The table lists the work function and density of states near the Fermi level of 6 films with (111) faces that contain hafnium. All values were calculated with PBEsol in GPAW 26.7.0.

```
crystal,crystal structure,film,work function (eV),DOS within 0.2 eV of the Fermi level (states/eV per atom)
HfAl3(111),Cu3Au type,11.7 Å,4.46,0.32
ZrHf(111),–,"10 Å, Hf at the surface",4.47,1.57
ZrHfIr6(111),–,"9 Å, Zr at the surface",4.87,1.10
HfIr3(111),–,"9 Å, Hf at the surface",4.91,1.07
HfVIr6(111),–,"9 Å, V at the surface",5.17,1.14
HfTaIr6(111),–,"9 Å, Ta at the surface",5.20,1.04
```

Compare the density of states near the Fermi level with the work function. No clear pattern appears. ZrHf(111) has the highest density of states near the Fermi level, with 1.57 states/eV per atom. HfAl3(111) has the lowest, with 0.32 states/eV per atom.